Below are the density, degree of spin polarisation near the Fermi level and mean nearest-neighbour distance of 6 crystals of space group I4/m. All values were calculated with PBE in SIESTA.

<table>
<tr><th>crystal</th><th>density (g/cm³)</th><th>degree of spin polarisation (%)</th><th>mean nearest-neighbour distance (Å)</th></tr>
<tr><td>Ca2TiMoO6</td><td>4.486</td><td>14.1</td><td>2.08</td></tr>
<tr><td>Ca2RuSnO6</td><td>5.220</td><td>99.9</td><td>2.10</td></tr>
<tr><td>Sr2TiRuO6</td><td>5.688</td><td>75.6</td><td>2.11</td></tr>
<tr><td>Sr2RuSnO6</td><td>6.131</td><td>99.4</td><td>2.13</td></tr>
<tr><td>RuSnPb2O6</td><td>8.878</td><td>89.5</td><td>2.15</td></tr>
<tr><td>CrAu4</td><td>15.769</td><td>22.7</td><td>2.90</td></tr>
</table>

There was no exception: the sequence by mean nearest-neighbour distance was the sequence by density.